**Table of substitution energy and distance to the site's neighbours for antimony-doped crystals**

For 7 antimony-doped crystals, the substitution energy and distance to the site's neighbours were calculated with PBEsol, using VASP, and the results are collected in the following table.

```
crystal,crystal structure,defect,substitution energy (eV),mean distance to neighbours (Å)
Sc3AlN,Pm-3m,"Sb-doped, cell of 35 atoms",-0.817,3.12
GeCS4,I-4,"Sb-doped, cell of 30 atoms",1.474,2.55
CoNi3Si8,I4/mmm,"Sb-doped, cell of 24 atoms",2.062,2.44
SnS2,–,"Sb-doped, sheet, cell of 36 atoms",2.313,2.90
Si4SnC5,P3m1,"Sb-doped, cell of 40 atoms",3.940,2.10
VRuCN,P3m1,"Sb-doped, cell of 32 atoms",7.307,2.16
ZrHfSi2O8,I-4m2,"Sb-doped, cell of 36 atoms",7.329,1.94
```

The distance to the site's neighbours ranges from 1.94 Å for Sb-doped ZrHfSi2O8 to 3.12 Å for Sb-doped Sc3AlN. On the whole, the crystals with the larger distance to the site's neighbours are those with the lower substitution energy. Compare Sb-doped SnS2 with Sb-doped GeCS4. The distance to the site's neighbours is larger for Sb-doped SnS2 (2.90 Å, against 2.55 Å), while the substitution energy of Sb-doped SnS2 is higher (2.313 eV, against 1.474 eV). Of the crystals in the table, 3 contain silicon. Their mean distance to the site's neighbours is 2.16 Å, and that of the others 2.68 Å.